**Results for crystals of space group P3m1: longitudinal speed of sound and Debye temperature**

Below are longitudinal speed of sound and Debye temperature of 17 crystals of space group P3m1. All values come from MACE-MPA-0 calculations run in MACE 0.3.16.

| crystal | longitudinal speed of sound (km/s) | elastic Debye temperature (K) |
|---|---|---|
| Zn2CdO3 | 5.1 | 314.4 |
| HfCrCN | 5.7 | 464.5 |
| Si3Ge2SnC2 | 5.8 | 385.1 |
| HfW5CN5 | 6.3 | 503.3 |
| InCoCu | 4.1 | 233.6 |
| Co2NiRu | 6.0 | 475.1 |
| Zn8Se3S5 | 4.8 | 306.3 |
| SrGaGeH | 4.2 | 313.2 |
| Zn6TeSe3S2 | 4.3 | 260.2 |
| AlRhRu | 6.4 | 462.4 |
| ZrHfTiSe6 | 4.5 | 288.3 |
| ZrTaAlC | 5.8 | 439.1 |
| MnSnSbN | 3.1 | 141.3 |
| ZrHfNb2N4 | 7.6 | 637.3 |
| Hg6TeSe4S | 2.8 | 140.7 |
| TaGaN2 | 5.1 | 337.6 |
| TiNbCN | 8.5 | 679.2 |

In most cases a higher longitudinal speed of sound comes with a higher Debye temperature. The comparison between AlRhRu and Co2NiRu breaks the pattern. The longitudinal speed of sound is 6.4 km/s for AlRhRu and 6.0 km/s for Co2NiRu, but the Debye temperature of AlRhRu, 462.4 K, is lower than the 475.1 K found for Co2NiRu. SrGaGeH and ZrHfTiSe6 give one more exception. Although the longitudinal speed of sound of ZrHfTiSe6 is higher (4.5 km/s compared with 4.2 km/s), the Debye temperature of ZrHfTiSe6 is lower: 288.3 K compared with 313.2 K for SrGaGeH.